### Calculated effective hole mass and volume per atom of crystals that contain zirconium

In the following table, 12 crystals that contain zirconium are compared by their effective hole mass and volume per atom, each value calculated with r2SCAN in VASP 6.6.1.

```
crystal        structure  hole mass (mₑ)  volume per atom (Å³)
MgZrTiO5            Amm2             3.1                12.441
Zr2Hf4SiGeO16      P-4m2             3.0                12.164
ZrSi2GeO8             Cm             2.5                10.437
ZrPb2O6            P-3m1             2.1                12.137
ZrIn2PbO6            R32             2.0                13.583
Y3ScZrHfO10           Cm             1.8                15.030
Zr2HfTiO8          I-42m             1.7                10.974
ZrSi3O8             C2/m             1.6                 8.936
Ca2ZrO4           I4/mmm             1.4                14.429
NaLaZr2O6          I-42m             1.3                13.564
Zr3Hf3S2N6O           Cm             0.6                13.504
ZrSi2C3             P3m1             0.2                12.293
```

Within this set, the volume per atom and the effective hole mass do not follow each other in any clear way. For Zr2Hf4SiGeO16, the volume per atom is 12.164 Å³ and the effective hole mass is 3.0 mₑ. For ZrSi2C3, the volume per atom is nearly the same at 12.293 Å³, while the effective hole mass is clearly different at 0.2 mₑ.